Crystals of three elements: elastic constant C13, density, Debye temperature and longitudinal speed of sound

For 10 crystals of three elements, elastic constant C13, density, Debye temperature and longitudinal speed of sound were calculated with SevenNet-l3i5+D3(BJ) in SevenNet, and the table gives the results.

| crystal | C13 (GPa) | density (g/cm³) | elastic Debye temperature (K) | longitudinal speed of sound (km/s) |
|---|---|---|---|---|
| Ga3In4As7 (R3m) | 37.80 | 5.414 | 238.7 | 4.08 |
| ZnHgSe2 (P6_3mc) | 38.25 | 6.763 | 165.9 | 3.26 |
| MgHgS2 (P3m1) | 39.09 | 4.979 | 200.6 | 3.86 |
| ZnCdSe2 (R3m) | 40.19 | 5.439 | 186.2 | 3.67 |
| InAlSb2 (I-42d) | 41.92 | 5.019 | 180.9 | 3.68 |
| Al4As3P (P3m1) | 47.01 | 3.427 | 364.0 | 5.97 |
| GaInS3 (R32) | 53.35 | 4.598 | 263.5 | 4.95 |
| Al4GaP5 (I-4) | 75.45 | 2.735 | 476.3 | 7.35 |
| LiTaO3 (R3c) | 86.02 | 7.372 | 472.5 | 5.52 |
| ScAlO3 (R32) | 125.03 | 3.928 | 774.3 | 9.27 |

Where the Debye temperature is higher, the elastic constant C13 is mostly higher too. Ga3In4As7 and InAlSb2 go against this tendency. The Debye temperature of Ga3In4As7 is 238.7 K and that of InAlSb2 is 180.9 K, but the elastic constant C13 of Ga3In4As7, 37.80 GPa, is lower than that of InAlSb2, 41.92 GPa. The elastic constant C13 is highest for ScAlO3 and lowest for Ga3In4As7.